**Crystals with the half-Heusler structure, calculated minimum optical phonon frequency, lattice parameter a and linear thermal expansion coefficient at 300 K**

The table lists the minimum optical phonon frequency, lattice parameter a and linear thermal expansion coefficient at 300 K of 11 crystals with the half-Heusler structure, calculated with PBEsol in VASP.

| crystal | min. optical phonon at Γ (cm⁻¹) | a (Å) | linear thermal expansion at 300 K (×10⁻⁶/K) |
|---|---|---|---|
| LiAlSi | 348.7 | 5.90 | 11.58 |
| NbFeAs | 233.9 | 5.63 | 6.38 |
| ZrPdGe | 188.2 | 6.09 | 7.60 |
| TaFeSb | 184.1 | 5.89 | 6.22 |
| AlCuAg | 173.8 | 5.83 | 14.48 |
| MgCuSb | 165.5 | 6.17 | 15.74 |
| TaRuSb | 163.5 | 6.12 | 5.66 |
| ZrRuSb | 160.3 | 6.27 | 7.59 |
| InNiSn | 141.4 | 6.14 | 14.59 |
| LuPtSb | 140.1 | 6.45 | 9.22 |
| MgPdBi | 133.7 | 6.43 | 13.02 |

- In most cases, the crystal with the higher minimum optical phonon frequency has the smaller lattice parameter a.
- LiAlSi and AlCuAg go against this. LiAlSi has the higher minimum optical phonon frequency (348.7 cm⁻¹ against 173.8 cm⁻¹), yet its lattice parameter a is larger: 5.90 Å against 5.83 Å.
- The minimum optical phonon frequency is highest for LiAlSi (348.7 cm⁻¹) and lowest for MgPdBi (133.7 cm⁻¹).